### Density, maximum zone-centre phonon frequency without LO shift and minimum optical phonon frequency for crystals of three elements

This table holds 15 crystals of three elements. Its columns give the density, maximum zone-centre phonon frequency without LO shift and minimum optical phonon frequency. All values came from SevenNet-0 calculations in SevenNet 0.13.0.

<table>
<tr><th>crystal</th><th>structure</th><th>density (g/cm³)</th><th>max. phonon at Γ, no LO shift (cm⁻¹)</th><th>min. optical phonon at Γ (cm⁻¹)</th></tr>
<tr><td>K2PbO3</td><td>Cmcm</td><td>4.7</td><td>569.49</td><td>-97</td></tr>
<tr><td>CoNi3W8</td><td>Pm-3m</td><td>14.8</td><td>248.43</td><td>-61</td></tr>
<tr><td>Si3SnO8</td><td>P3</td><td>2.5</td><td>1177.15</td><td>-48</td></tr>
<tr><td>Ni4Cu5Sn3</td><td>P3m1</td><td>9.2</td><td>195.41</td><td>-34</td></tr>
<tr><td>In2Cu3Sn</td><td>Amm2</td><td>8.0</td><td>171.56</td><td>-30</td></tr>
<tr><td>PrAlSn</td><td>I4_1md</td><td>6.0</td><td>314.86</td><td>-29</td></tr>
<tr><td>Ca3In2Sb4</td><td>Pnnm</td><td>4.9</td><td>145.74</td><td>12</td></tr>
<tr><td>Ag3Br2F</td><td>P-3m1</td><td>6.5</td><td>172.19</td><td>17</td></tr>
<tr><td>Cd5S4O</td><td>I-4m2</td><td>4.8</td><td>319.59</td><td>37</td></tr>
<tr><td>In5Ni4Cu</td><td>P4/m</td><td>9.1</td><td>191.08</td><td>45</td></tr>
<tr><td>Zr10Al3As3</td><td>P-62m</td><td>6.2</td><td>297.73</td><td>53</td></tr>
<tr><td>MnCoAs4</td><td>P2/m</td><td>7.3</td><td>272.80</td><td>76</td></tr>
<tr><td>Mg5SnO6</td><td>Cm</td><td>3.5</td><td>611.42</td><td>79</td></tr>
<tr><td>Si7GeC8</td><td>P3m1</td><td>3.5</td><td>844.28</td><td>82</td></tr>
<tr><td>Al2NiPd</td><td>P2_1/m</td><td>6.7</td><td>319.61</td><td>101</td></tr>
</table>

The density ranged from 2.5 g/cm³ for Si3SnO8 to 14.8 g/cm³ for CoNi3W8. Density and maximum zone-centre phonon frequency without LO shift tended to move in opposite directions. A higher density usually came with a lower maximum zone-centre phonon frequency without LO shift. The tendency failed for CoNi3W8 and Ca3In2Sb4. CoNi3W8 had a higher density (14.8 g/cm³ against 4.9 g/cm³). But its maximum zone-centre phonon frequency without LO shift of 248.43 cm⁻¹ was higher than the 145.74 cm⁻¹ of Ca3In2Sb4.

The table listed imaginary frequencies as negative numbers. So each negative entry pointed to an instability. The structure was not stable in this form.